# Calculated band gaps for crystals that contain silicon

The values of band gaps shown here for 14 crystals that contain silicon were obtained from calculations with GLLB-SC, run in GPAW 26.7.0. The crystal structures used here had been relaxed beforehand with HSE06. The mean atomic mass in the table comes from the formula of each crystal rather than from the calculations.

| crystal | mean atomic mass (u) | band gap (eV) |
|---|---|---|
| SiGeO4 (I-4) | 27.5 | 8.549 |
| ZnSiO3 (R-3) | 28.3 | 6.466 |
| SiC (P6_3mc) | 20.0 | 3.646 |
| Cu2SiS3 (Cmc2_1) | 41.9 | 2.982 |
| SiC (zinc blende) | 20.0 | 2.495 |
| Cd2SiGeP4 (I-4) | 56.2 | 2.205 |
| ZnSiAsP (P-4) | 49.8 | 2.113 |
| SiGe2Sn3N8 (Cm) | 45.8 | 1.814 |
| Ag2SiSe3 (Cmc2_1) | 80.1 | 1.479 |
| ZnCu2SiTe4 (I-42m) | 91.4 | 0.967 |
| Zn3SiGe2P6 (C2) | 46.3 | 0.937 |
| SiGe (P-6m2) | 50.4 | 0.785 |
| Cd2Si2Sb3As (C2) | 90.1 | 0.635 |
| FeSi (P2_13) | 42.0 | 0.388 |

In most pairs of crystals, the one with the larger band gap has the lower mean atomic mass. The tendency does not hold for Cd2SiGeP4 and FeSi. Although the band gap of Cd2SiGeP4 is larger (2.205 eV compared with 0.388 eV), its mean atomic mass of 56.2 u is higher than the 42.0 u of FeSi. Among these crystals, SiGeO4 has the largest band gap, 8.549 eV, and FeSi has the smallest, 0.388 eV.